## The net spin moments per atom of crystals that contain barium, calculated

Calculated values of net spin moments per atom follow for 12 crystals that contain barium. Method: HSE06. Program: VASP 6.6.1. Crystal structures were relaxed with PBEsol before these calculations. Unlike the other columns, mean atomic mass follows from the formula alone.

| crystal | net moment per atom (μB) | mean atomic mass (u) |
|---|---|---|
| Ba3FeN3 (P6_3/m) | 0.0 | 72.8 |
| BaMnSb2 (I4/mmm) | 0.0 | 108.9 |
| BaRu2PbO6 (P4/nbm) | 0.4 | 64.3 |
| BaVS3 (P6_3/mmc) | 0.2 | 56.9 |
| Ba2NbRuO6 (P4/mmm) | 0.1 | 56.5 |
| Ba3Mn2O8 (R-3m) | 0.3 | 50.0 |
| Ba2Sr2RhIrO8 (Amm2) | 0.1 | 62.4 |
| Ba2TiRuO6 (P4/mmm) | 0.2 | 52.0 |
| BaFeO3 (cubic perovskite) | 0.8 | 48.2 |
| BaSrMn2O6 (P-6m2) | 0.6 | 43.1 |
| Ba2MnFeO6 (P4/mmm) | 0.7 | 48.1 |
| Ba2NbFeO6 (P4/mmm) | 0.5 | 51.9 |

On the whole, the mean atomic mass is lower where the net spin moment per atom is larger. BaRu2PbO6 goes against this. Its net spin moment per atom is larger than that of Ba2NbRuO6 (0.4 μB against 0.1 μB), yet its mean atomic mass is higher (64.3 u against 56.5 u). Mean net spin moment per atom: 0.4 μB for the 9 crystals that contain oxygen, 0.1 μB for the rest. A calculated crystal is not necessarily one that can be made, and some of those here exist only on paper.